Computed outward shift of the neighbours, maximum gap near the Fermi level and maximum shift of a host atom of point defects in crystals that contain zinc

Below are outward shift of the neighbours, maximum gap near the Fermi level and maximum shift of a host atom for 10 point defects in crystals that contain zinc. Every value comes from PBE calculations done in VASP.

| crystal | crystal structure | defect | mean outward shift of neighbours (Å) | max. gap near the Fermi level (eV) | max. shift of a host atom (Å) |
|---|---|---|---|---|---|
| MgZnO2 | R-3m | Mg vacancy, cell of 27 atoms | 0.19 | 2.519 | 0.2 |
| Zn2Al3InO8 | Cm | Al vacancy (site 1 of 3), cell of 27 atoms | 0.19 | 1.925 | 0.4 |
| ZnCd3Se4 | P3m1 | Cd-on-Se antisite (site 4 of 4), cell of 32 atoms | 0.15 | 0.956 | 0.5 |
| MgZnGa4O8 | F-43m | Zn-on-Ga antisite, cell of 28 atoms | 0.06 | 2.097 | 0.1 |
| MgZn5O6 | Cm | Mg-on-Zn antisite (site 5 of 5), cell of 24 atoms | -0.02 | 1.261 | 0.0 |
| MgZn2O3 | Cm | Mg-on-Zn antisite (site 3 of 4), cell of 36 atoms | -0.02 | 1.643 | 0.0 |
| Li2ZnCdP2 | R3m | P vacancy (next to 3 Cd, 4 Li and 1 Zn), cell of 23 atoms | -0.03 | 0.418 | 0.3 |
| Zn4Te3Se | R3m | Zn vacancy (site 4 of 4), cell of 31 atoms | -0.16 | 0.556 | 0.2 |
| ZnTe | I-4m2 | Zn vacancy, −1.2% biaxial strain in the (001) plane, cell of 31 atoms | -0.18 | 1.131 | 0.2 |
| ZnHgS2 | R3m | Hg vacancy (site 1 of 2), cell of 31 atoms | -0.22 | 0.619 | 0.2 |

Range of maximum gap near the Fermi level: from 0.418 eV for the P vacancy in Li2ZnCdP2 up to 2.519 eV for the Mg vacancy in MgZnO2. On the whole, maximum gap near the Fermi level and outward shift of the neighbours rise together. Where the maximum gap near the Fermi level is larger, the outward shift of the neighbours is mostly larger too. Not every pair follows the tendency. The maximum gap near the Fermi level of the Mg-on-Zn antisite in MgZn2O3 is larger than that of the Cd-on-Se antisite in ZnCd3Se4 (1.643 eV versus 0.956 eV), while its outward shift of the neighbours of -0.02 Å is smaller than the 0.15 Å of the Cd-on-Se antisite in ZnCd3Se4. Also off the trend are the Zn vacancy in ZnTe and the P vacancy in Li2ZnCdP2. The maximum gap near the Fermi level of the Zn vacancy in ZnTe is larger (1.131 eV against 0.418 eV), while its outward shift of the neighbours is smaller than that of the P vacancy in Li2ZnCdP2 (-0.18 Å against -0.03 Å). Mean maximum gap near the Fermi level: 1.889 eV for the 5 crystals that contain oxygen, 0.736 eV for all others.